Computed band gaps of selected crystals of space group Cm that contain selenium

The following values of the band gaps refer to 7 crystals of space group Cm that contain selenium and were obtained from PBEsol+D3(BJ) calculations performed with GPAW. The calculations start from structures that had already been relaxed at the PBE level. While the other quantities are calculated, the mean atomic mass is fixed by the chemical formula. Whether each of these crystals can actually be synthesized is not shown by such calculations. Some are known only as hypothetical structures.

```
crystal      mean atomic mass (u)  band gap (eV)
Mg3HgSe2S2                     62            1.4
Mg2Zn2TeSe3                    68            1.3
AlGa2InSe6                     76            0.4
Zn3HgSe2S2                     77            0.6
Mg2Cd2TeSe3                    80            0.9
Cu2AuAsSe3S                    83            0.0
Mg2Hg2TeSe3                   102            0.3
```

A tendency can be seen for the band gap to be smaller in those crystals whose mean atomic mass is higher. An exception is Mg2Cd2TeSe3 compared with AlGa2InSe6: its mean atomic mass is higher, 80 u against 76 u, yet its band gap, 0.9 eV, is larger than the 0.4 eV of AlGa2InSe6. Going down the group in the series Mg2Zn2TeSe3 1.3 eV, Mg2Cd2TeSe3 0.9 eV, Mg2Hg2TeSe3 0.3 eV, the band gap falls at each step.